Listed here are 13 films that contain tellurium with their surface energy, density of states near the Fermi level, band gap and work function. These are calculated values, obtained with PBE in CP2K 2026.2, not measurements.

| crystal | crystal structure | film | surface energy (J/m²) | DOS within 0.2 eV of the Fermi level (states/eV per atom) | band gap (eV) | work function (eV) |
|---|---|---|---|---|---|---|
| ZrWTe8(100) | P422 | 6.6 Å | 0.1 | 0.7 | 0.000 | 4.58 |
| CdSnTe3(11-20) | R3m | 6.6 Å | 0.2 | 0.5 | 0.000 | 4.84 |
| GeSb2Te4(10-11) | R-3m | 7.5 Å | 0.2 | 0.7 | 0.000 | 4.91 |
| GaInTe2(11-20) | R-3m | 6.4 Å | 0.3 | 0.3 | 0.000 | 4.36 |
| CrGeTe2(001) | Pnnm | 8.2 Å | 0.4 | 0.2 | 0.000 | 4.45 |
| CdSnTe2(11-20) | R-3m | 6.7 Å | 0.4 | 0.4 | 0.000 | 4.28 |
| NiCuTe2(10-10) | P-3m1 | 7.2 Å | 0.4 | 0.9 | 0.000 | 4.69 |
| IrTe2(001) | Pa-3 | 9.8 Å | 0.4 | 0.6 | 0.000 | 4.55 |
| AlAgTe2(11-20) | R-3m | 6.1 Å | 0.4 | 0.3 | 0.000 | 4.20 |
| PdTeSe(11-20) | P3m1 | 7.8 Å | 0.6 | 0.5 | 0.000 | 4.68 |
| YTe(11-20) | NiAs type | 10.6 Å | 0.7 | 0.8 | 0.000 | 3.02 |
| LaScTe(100) | P4/nmm | 6.7 Å | 0.8 | 1.2 | 0.000 | 3.00 |
| ZrTe(010) | Pnma | 7.6 Å | 0.9 | 0.6 | 0.000 | 3.86 |

The highest surface energy in the table belongs to ZrTe(010) (0.9 J/m²). The lowest surface energy belongs to ZrWTe8(100) (0.1 J/m²). As a rule, crystals with a larger work function have a lower surface energy, though the tendency is not strict. One exception is PdTeSe(11-20). Its work function is larger than that of GaInTe2(11-20) (4.68 eV against 4.36 eV), yet its surface energy is higher (0.6 J/m² against 0.3 J/m²). Comparing NiCuTe2(10-10) with ZrWTe8(100) gives one more exception: NiCuTe2(10-10) has a larger work function, 4.69 eV against 4.58 eV, yet a higher surface energy, 0.4 J/m² against 0.1 J/m².